## Net spin moment per atom, density of states near the Fermi level and degree of spin polarisation near the Fermi level of crystals of three elements

Using CP2K with LDA, we computed the net spin moment per atom, density of states near the Fermi level and degree of spin polarisation near the Fermi level of 11 crystals of three elements, and the table reports the results. The geometries were taken from a preceding relaxation with rev-vdW-DF2. The mean atomic mass in the table is not a result of the calculations but follows directly from the formula.

```
crystal    structure  net moment per atom (μB)  mean atomic mass (u)  DOS within 0.2 eV of the Fermi level (states/eV per atom)  degree of spin polarisation (%)
MnZnO2          P4mm                       1.0                  38.1                                                       0.23                             24.5
CrPI             R3m                       0.7                  70.0                                                       0.62                             92.1
Mn2Sb2Te5      P-3m1                       1.1                 110.2                                                       0.16                             22.1
Mn2BiP2     P6_3/mmc                       1.0                  76.2                                                       0.72                             37.7
Fe2AsCl         P4mm                       1.2                  55.5                                                       0.44                             41.9
MnGeO2          C2/m                       1.2                  39.9                                                       0.23                             17.7
CrPTe3          C2/m                       0.5                  93.2                                                       0.34                              4.5
Mn2PbP2     P6_3/mmc                       0.9                  75.8                                                       0.59                             35.9
MnPSe3          C2/m                       0.9                  64.6                                                       0.36                             44.3
ZnNiO2          R-3m                       0.5                  39.0                                                       0.53                             64.6
CrPI           P-6m2                       0.8                  70.0                                                       0.66                             57.5
```

- The degree of spin polarisation near the Fermi level ranges from 4.5 % for CrPTe3 to 92.1 % for CrPI (R3m).
- The degree of spin polarisation near the Fermi level and the density of states near the Fermi level broadly rise together: a higher degree of spin polarisation near the Fermi level usually goes with a higher density of states near the Fermi level.
- Compared with Mn2BiP2, ZnNiO2 has a higher degree of spin polarisation near the Fermi level (64.6 % versus 37.7 %) but a density of states near the Fermi level that is lower (0.53 states/eV per atom versus 0.72 states/eV per atom), contrary to the general tendency.
- The 6 crystals that contain manganese have a mean degree of spin polarisation near the Fermi level of 30.4 %, the others one of 52.1 %.